The table lists the density of states near the Fermi level and Fermi velocity of 7 crystals of space group I4/mmm, calculated with PBEsol in FLEUR MaX-R8.1. Before these calculations, we relax all crystal structures with LDA. The mean atomic mass column derives from the formula of each crystal, not from the calculations.

```
crystal,mean atomic mass (u),DOS within 0.2 eV of the Fermi level (states/eV per atom),mean Fermi velocity (×10⁵ m/s)
SiGe2,58,0.457,12.245
NbSi2,50,0.313,6.719
Hf2Ag,155,0.409,4.822
Zr2Au,126,0.522,4.386
Zr2Cu,82,0.568,4.227
Zr2Ag,97,0.646,4.173
Ti2Ag,68,0.760,3.243
```

Of all entries, SiGe2 reaches the highest Fermi velocity (12.245 ×10⁵ m/s), while Ti2Ag shows the lowest (3.243 ×10⁵ m/s). A higher Fermi velocity tends to go with a lower density of states near the Fermi level in this table. The tendency does not hold between SiGe2 and NbSi2: the Fermi velocity is 12.245 ×10⁵ m/s for SiGe2 and 6.719 ×10⁵ m/s for NbSi2, but the density of states near the Fermi level is 0.457 states/eV per atom for SiGe2 and 0.313 states/eV per atom for NbSi2, so SiGe2 has the higher density of states near the Fermi level. Averaged over the 3 crystals that contain silver, the Fermi velocity is 4.079 ×10⁵ m/s, compared with 6.894 ×10⁵ m/s for the rest. With only one element exchanged down its group, the Fermi velocity changes direction along the way: Zr2Cu 4.227 ×10⁵ m/s, Zr2Ag 4.173 ×10⁵ m/s, Zr2Au 4.386 ×10⁵ m/s.